Using GPAW with PBEsol, we calculated the maximum shift of a host atom, defect formation energy and outward shift of the neighbours of 7 gallium vacancies. Here are the numbers.

| crystal | crystal structure | defect | max. shift of a host atom (Å) | defect formation energy (eV) | mean outward shift of neighbours (Å) |
|---|---|---|---|---|---|
| Nb3Ga2 | P4/mbm | Ga vacancy, cell of 29 atoms | 0.13 | 3.5 | -0.062 |
| Ga5InAs6 | Pmm2 | Ga vacancy (site 1 of 3), cell of 23 atoms | 0.37 | 3.2 | -0.289 |
| GaSb | zinc blende | Ga vacancy, cell of 31 atoms | 0.40 | 1.9 | -0.404 |
| GaP | R-3m | Ga vacancy, cell of 27 atoms | 0.53 | 2.9 | -0.035 |
| GaSe | – | Ga vacancy, sheet, cell of 31 atoms | 0.85 | 1.4 | -0.366 |
| Ga6TeSe5 | – | Ga vacancy (next to 1 Ga, 2 Se and 1 Te), sheet, cell of 35 atoms | 1.42 | 2.1 | -0.268 |
| GaInTeSe | – | Ga vacancy, sheet, cell of 35 atoms | 1.81 | 1.2 | -0.561 |

The maximum shift of a host atom and the defect formation energy mostly move in opposite directions here. A crystal with a larger maximum shift of a host atom usually has a lower defect formation energy. One exception is the Ga vacancy in GaP compared with the Ga vacancy in GaSb: the Ga vacancy in GaP has the larger maximum shift of a host atom of the two (0.53 Å against 0.40 Å), yet its defect formation energy is higher (2.9 eV against 1.9 eV). These are neutral defects, and the energies refer to exchange of atoms with the pure elements.